### Calculated maximum atomic spin moment, degree of spin polarisation near the Fermi level and density of states near the Fermi level for crystals that contain oxygen

The table gives calculated maximum atomic spin moment, degree of spin polarisation near the Fermi level and density of states near the Fermi level for 7 crystals that contain oxygen. The calculations were done in VASP 6.6.1 at the rSCAN level. For the crystal structures we relied on a previous relaxation done with PBEsol. The mean atomic mass column is simply worked out from each formula.

| crystal | structure | max. spin moment of an atom (μB) | degree of spin polarisation (%) | DOS within 0.2 eV of the Fermi level (states/eV per atom) | mean atomic mass (u) |
|---|---|---|---|---|---|
| CdCuO2 | P3m1 | 0.626 | 77.7 | 0.5 | 52.0 |
| ScRuBi2O6 | R3 | 0.776 | 100.0 | 0.4 | 66.0 |
| La2VZnO6 | P4/mmm | 1.055 | 86.6 | 0.3 | 49.0 |
| MoO2 | I4_1/amd | 1.838 | 89.5 | 0.3 | 42.6 |
| BaRuO3 | cubic perovskite | 1.624 | 49.4 | 0.2 | 57.3 |
| RuSnPb2O6 | P4/mmm | 1.417 | 87.3 | 0.2 | 73.0 |
| Sr2ZrOsO6 | P4/mmm | 1.478 | 73.8 | 0.2 | 55.3 |

- Looking at the maximum atomic spin moment, the two ends are MoO2 (1.838 μB) and CdCuO2 (0.626 μB).
- When we compare the density of states near the Fermi level with the maximum atomic spin moment, we see that a higher density of states near the Fermi level usually comes with a smaller maximum atomic spin moment.
- MoO2 and RuSnPb2O6 depart from this pattern. The density of states near the Fermi level is higher for MoO2 (0.3 states/eV per atom) than for RuSnPb2O6 (0.2 states/eV per atom), yet the maximum atomic spin moment of MoO2, at 1.838 μB, is larger than the 1.417 μB found for RuSnPb2O6.